A table of lattice parameter a and Debye temperature for crystals with the half-Heusler structure

Here we have 14 crystals with the half-Heusler structure. For each one the table gives the lattice parameter a and Debye temperature. These are calculated values, from PBEsol runs in VASP 6.6.1.

\begin{tabular}{lrr}
\hline
crystal & a (Å) & elastic Debye temperature (K) \\
\hline
TiRuTe & 6.06 & 335.99 \\
InCuGe & 6.17 & 73.00 \\
TaIrSi & 5.90 & 341.17 \\
BaSrSn & 8.12 & 156.43 \\
TiIrAs & 5.88 & 330.37 \\
LiAgS & 5.90 & 283.72 \\
TaIrGe & 5.96 & 310.26 \\
VFeP & 5.28 & 629.88 \\
TiPtSi & 5.84 & 373.72 \\
CoSiGe & 5.45 & 397.02 \\
MgPdSb & 6.27 & 268.44 \\
TaIrSn & 6.17 & 297.66 \\
YRuBi & 6.57 & 230.25 \\
NbPtSi & 5.94 & 231.91 \\
\hline
\end{tabular}

The Debye temperature and the lattice parameter a tend to move in opposite directions in this table. A crystal with a higher Debye temperature will most often have a smaller lattice parameter a. A few may break the pattern. Here is a case that breaks the rule. TiRuTe has a Debye temperature of 335.99 K, LiAgS one of 283.72 K. So the Debye temperature is higher for TiRuTe. Its lattice parameter a is 6.06 Å, though, and that is larger than 5.90 Å for LiAgS. A further case is TaIrSn versus NbPtSi. TaIrSn has the higher Debye temperature, 297.66 K compared with 231.91 K. Even so, its lattice parameter a is larger. It comes to 6.17 Å, while NbPtSi has 5.94 Å. Start with the extremes. VFeP has the highest Debye temperature in the table, at 629.88 K. InCuGe has the lowest, at 73.00 K. Here is a simple series: TaIrSi 341.17 K, TaIrGe 310.26 K, TaIrSn 297.66 K. Going down the group, the Debye temperature decreases every time.